Table of calculated net spin moment per atom and band gap on the k-point mesh: crystals that contain silver

Listed below are the net spin moment per atom and band gap on the k-point mesh of 8 crystals that contain silver, as calculated with r2SCAN in VASP. The geometries used here had been obtained beforehand by relaxation with PBE+U. Zero stands for any gap under 0.1 eV. It should be kept in mind that the mean atomic mass follows from the formula and is not a calculated result.

| crystal | structure | net moment per atom (μB) | gap on the k-point mesh (eV) | mean atomic mass (u) |
|---|---|---|---|---|
| Mn7AgRh2O12 | C2 | 1.454 | 0.0 | 40.5 |
| V2AgO4 | Pmma | 0.429 | 0.0 | 39.1 |
| Na11Fe2Ag3O9 | P3 | 0.400 | 1.0 | 33.3 |
| RbCrAgO3 | Pnma | 0.334 | 0.6 | 48.9 |
| Ti3CrAg3O8 | R-3m | 0.200 | 0.2 | 43.1 |
| Mn2Ag2Ge2O7 | Ama2 | 0.000 | 0.8 | 44.8 |
| K2FeAgF6 | I4/mmm | 0.000 | 1.3 | 35.6 |
| CrAg2F5 | C2/c | 0.000 | 1.8 | 45.3 |

In most cases, the band gap on the k-point mesh is smaller where the net spin moment per atom is larger. One deviation is seen for Na11Fe2Ag3O9 compared with Ti3CrAg3O8: the net spin moment per atom is larger for Na11Fe2Ag3O9 (0.400 μB) than for Ti3CrAg3O8 (0.200 μB), whereas the band gap on the k-point mesh of Na11Fe2Ag3O9 (1.0 eV) is larger than that of Ti3CrAg3O8 (0.2 eV).